Computed volume per atom, density and formation energy for a set of crystals of space group P4/mmm that contain oxygen

The following table collects volume per atom, density and formation energy for 15 crystals of space group P4/mmm that contain oxygen. These are calculated values, obtained with SevenNet-0 using SevenNet. We should keep in mind that the mean atomic mass is taken from the formula. It is not a calculated result.

```json
[
  {"crystal": "Sr2ZrTiO6", "mean atomic mass (u)": 41, "volume per atom (Å³)": 13.5, "density (g/cm³)": 5.04, "formation energy (eV/atom)": -3.19},
  {"crystal": "KSrZr2O6", "mean atomic mass (u)": 41, "volume per atom (Å³)": 15.0, "density (g/cm³)": 4.49, "formation energy (eV/atom)": -2.83},
  {"crystal": "Sr3Zr2HfO9", "mean atomic mass (u)": 51, "volume per atom (Å³)": 14.6, "density (g/cm³)": 5.82, "formation energy (eV/atom)": -3.28},
  {"crystal": "Ba3ZrSn2O9", "mean atomic mass (u)": 59, "volume per atom (Å³)": 14.9, "density (g/cm³)": 6.56, "formation energy (eV/atom)": -2.58},
  {"crystal": "MgCdO2", "mean atomic mass (u)": 42, "volume per atom (Å³)": 12.0, "density (g/cm³)": 5.83, "formation energy (eV/atom)": -1.76},
  {"crystal": "Mg2SO", "mean atomic mass (u)": 24, "volume per atom (Å³)": 14.2, "density (g/cm³)": 2.82, "formation energy (eV/atom)": -1.70},
  {"crystal": "LaLuSc2O6", "mean atomic mass (u)": 50, "volume per atom (Å³)": 13.2, "density (g/cm³)": 6.30, "formation energy (eV/atom)": -3.17},
  {"crystal": "SrCaPb2O6", "mean atomic mass (u)": 64, "volume per atom (Å³)": 15.5, "density (g/cm³)": 6.83, "formation energy (eV/atom)": -1.57},
  {"crystal": "CsNdTi2O6", "mean atomic mass (u)": 47, "volume per atom (Å³)": 12.7, "density (g/cm³)": 6.14, "formation energy (eV/atom)": -2.92},
  {"crystal": "Ba2Ti3PbO9", "mean atomic mass (u)": 51, "volume per atom (Å³)": 12.9, "density (g/cm³)": 6.58, "formation energy (eV/atom)": -2.86},
  {"crystal": "HfRuPb2O6", "mean atomic mass (u)": 79, "volume per atom (Å³)": 13.6, "density (g/cm³)": 9.63, "formation energy (eV/atom)": -1.75},
  {"crystal": "Ba2SnPbO6", "mean atomic mass (u)": 70, "volume per atom (Å³)": 15.6, "density (g/cm³)": 7.41, "formation energy (eV/atom)": -1.97},
  {"crystal": "La2TiRuO6", "mean atomic mass (u)": 52, "volume per atom (Å³)": 12.5, "density (g/cm³)": 6.92, "formation energy (eV/atom)": -2.66},
  {"crystal": "Ba2LuCu3O6", "mean atomic mass (u)": 61, "volume per atom (Å³)": 15.0, "density (g/cm³)": 6.77, "formation energy (eV/atom)": -1.94},
  {"crystal": "TiSn3O6", "mean atomic mass (u)": 50, "volume per atom (Å³)": 13.2, "density (g/cm³)": 6.31, "formation energy (eV/atom)": -1.75}
]
```

The density of HfRuPb2O6, 9.63 g/cm³, is the highest in the table, while that of Mg2SO, 2.82 g/cm³, is the lowest. There is a tendency in the table for the density to be higher where the mean atomic mass is higher. We should not read too much into this tendency. For Sr3Zr2HfO9 the mean atomic mass is 51 u and for LaLuSc2O6 it is 50 u, so Sr3Zr2HfO9 has the higher mean atomic mass. Its density, however, is lower, at 5.82 g/cm³ against 6.30 g/cm³. Sr3Zr2HfO9 has heavier atoms than LaLuSc2O6, yet it is less dense. This follows from the room its atoms occupy, 14.6 Å³ per atom against 13.2 Å³, since density is the mean atomic mass divided by the volume per atom. Ba2LuCu3O6 and La2TiRuO6 also go against the tendency. Ba2LuCu3O6 has the higher mean atomic mass of the two, 61 u compared with 52 u, but its density of 6.77 g/cm³ is lower than the 6.92 g/cm³ of La2TiRuO6. The mean density is 7.61 g/cm³ for the 4 crystals that contain lead, and 5.73 g/cm³ for those that do not.